The table lists the electron affinity, mean nearest-neighbour distance and band gap of 15 films with (100) faces, calculated with PBEsol in the unnamed plane-wave code.

| crystal | crystal structure | film | electron affinity (eV) | mean nearest-neighbour distance (Å) | band gap (eV) |
|---|---|---|---|---|---|
| HfO2(100) | Pca2_1 | 7.8 Å | 3.164 | 1.9918 | 4.04 |
| MgGeN2(100) | Pna2_1 | 8.3 Å | 3.531 | 1.8509 | 1.38 |
| Mg2SiSnN4(100) | I-4 | 4.7 Å | 3.559 | 1.8976 | 0.88 |
| Zn4CdTe4Se(100) | Imm2 | 8.6 Å | 3.606 | 2.5360 | 1.72 |
| Zn5TeSe4(100) | I-4m2 | 8.1 Å | 3.754 | 2.4158 | 1.60 |
| Al4GaSb5(100) | Imm2 | 4.3 Å | 3.784 | 2.6103 | 1.31 |
| AlGa2N3(100) | Imm2 | 7.9 Å | 3.911 | 1.8678 | 1.79 |
| GaInTe5(100) | I-4 | 7.9 Å | 4.135 | 2.6687 | 1.18 |
| GaAg2BS4(100) | I-4 | 8.2 Å | 4.168 | 2.0873 | 1.49 |
| Ag2SiSe3(100) | Cmc2_1 | 12.0 Å | 4.190 | 2.3644 | 1.19 |
| LaBiTeO2(100) | I4mm | 6.1 Å | 4.280 | 2.4379 | 0.20 |
| Si2GeC(100) | Pmn2_1 | 6.8 Å | 4.552 | 1.9745 | 0.34 |
| AlCu2BS4(100) | I-4 | 7.6 Å | 4.622 | 2.0181 | 0.99 |
| TaCrO4(100) | Pmn2_1 | 9.1 Å | 4.713 | 1.8366 | 0.28 |
| Ba2SnPbO6(100) | – | 9 Å, O at the surface | 5.438 | 2.1556 | 0.50 |

The electron affinity and the band gap tend to move in opposite directions: a larger electron affinity usually comes with a smaller band gap. The tendency does not hold for GaAg2BS4(100) and Mg2SiSnN4(100). Although GaAg2BS4(100) has a larger electron affinity (4.168 eV against 3.559 eV), its band gap of 1.49 eV is larger than the 0.88 eV of Mg2SiSnN4(100). Of all entries, Ba2SnPbO6(100) has the largest electron affinity (5.438 eV) and HfO2(100) the smallest electron affinity (3.164 eV).